### Crystals with the Heusler structure compared by density of states near the Fermi level, Fermi velocity and volume per atom

For 9 crystals with the Heusler structure, we calculated the density of states near the Fermi level, Fermi velocity and volume per atom with PW91, using GPAW, and collect the results here.

| crystal | DOS within 0.2 eV of the Fermi level (states/eV per atom) | mean Fermi velocity (×10⁵ m/s) | volume per atom (Å³) |
|---|---|---|---|
| Ni2RuGe | 1.3 | 1.73 | 12.6 |
| Mn2AlW | 0.8 | 2.29 | 12.8 |
| TiZn2Ni | 0.5 | 2.80 | 13.5 |
| MnNi2Ge | 0.7 | 4.05 | 12.2 |
| Al2CoRu | 0.5 | 4.71 | 12.7 |
| CuRh2Sn | 0.4 | 5.08 | 15.1 |
| LiAl2Co | 0.6 | 5.19 | 12.7 |
| Mg2MnIn | 0.7 | 5.22 | 19.9 |
| AlNi2Ge | 0.3 | 7.15 | 12.4 |

In this set, the volume per atom is largest for Mg2MnIn (19.9 Å³) and smallest for MnNi2Ge (12.2 Å³). In this table, Fermi velocity and volume per atom show no clear relation. With almost equal Fermi velocities, 5.19 ×10⁵ m/s for LiAl2Co and 5.22 ×10⁵ m/s for Mg2MnIn, the two still differ clearly in volume per atom: 12.7 Å³ against 19.9 Å³.